Results for crystals of two elements: Fermi velocity and density of states near the Fermi level

The table below lists the Fermi velocity and density of states near the Fermi level of 9 crystals of two elements, which we calculate with RPBE in VASP 6.6.1. The crystal structures come from an earlier relaxation with PBE. The mean atomic mass is given by the formula and is not a calculated result.

```
crystal  structure  mean Fermi velocity (×10⁵ m/s)  DOS within 0.2 eV of the Fermi level (states/eV per atom)  mean atomic mass (u)
FeSi2     fluorite                            4.26                                                      0.812                 37.34
AlRu     CsCl type                            5.47                                                      0.807                 64.03
BaSi2    CdI2 type                            5.54                                                      0.339                 64.50
Cu3Ru         R-3m                            4.33                                                      0.760                 72.93
Cu3Rh         R-3m                            4.13                                                      0.710                 73.39
NiPd       WC type                            1.94                                                      2.030                 82.56
CoPd     CsCl type                            2.47                                                      1.587                 82.68
CoAg       WC type                            3.62                                                      0.918                 83.40
GaIn         I-4m2                           12.79                                                      0.514                 92.27
```

- The Fermi velocity ranges from 1.94 ×10⁵ m/s for NiPd to 12.79 ×10⁵ m/s for GaIn.
- On the whole, the Fermi velocity falls as the density of states near the Fermi level rises, with some exceptions.
- Compared with Cu3Rh, AlRu has a higher density of states near the Fermi level, 0.807 states/eV per atom against 0.710 states/eV per atom, but a Fermi velocity that is higher, 5.47 ×10⁵ m/s against 4.13 ×10⁵ m/s.